Below are 13 films that contain rhenium. For each one, Quantum ESPRESSO 7.5 calculations at the PBEsol level give the work function and density of states near the Fermi level shown.

| crystal | crystal structure | film | work function (eV) | DOS within 0.2 eV of the Fermi level (states/eV per atom) |
|---|---|---|---|---|
| VReW(001) | – | 13 Å, Re at the surface | 4.79 | 0.599 |
| Re2N(10-10) | P6_3/mmc | 9.8 Å | 5.35 | 0.540 |
| VGa2ReSi2(100) | – | 8 Å, Ga at the surface | 3.64 | 0.760 |
| NbReSi(10-10) | P-62m | 5.9 Å | 4.54 | 1.005 |
| RuRe(10-10) | R-3m | 5.5 Å | 4.69 | 1.193 |
| VReSi4(100) | – | 8 Å, Si at the surface | 4.50 | 0.677 |
| ReW2(001) | Fmmm | 13.3 Å | 5.04 | 0.933 |
| ReW4(0001) | R-3m | 4.5 Å | 3.96 | 1.092 |
| VReSi2Sn2(100) | – | 8 Å, Sn at the surface | 4.78 | 0.668 |
| ReMo2(001) | Fmmm | 19.9 Å | 4.82 | 1.001 |
| ReSb4(010) | P-1 | 19.4 Å | 4.52 | 0.457 |
| ReWMo(110) | – | 9 Å, Re at the surface | 5.02 | 0.943 |
| NbReGe4(100) | C2/m | 4.1 Å | 4.52 | 1.047 |

RuRe(10-10) has the highest density of states near the Fermi level in the table, 1.193 states/eV per atom, and ReSb4(010) has the lowest, 0.457 states/eV per atom. This set of crystals shows no clear link between density of states near the Fermi level and work function. The 4 crystals that contain vanadium have a mean density of states near the Fermi level of 0.676 states/eV per atom. The others average 0.912 states/eV per atom.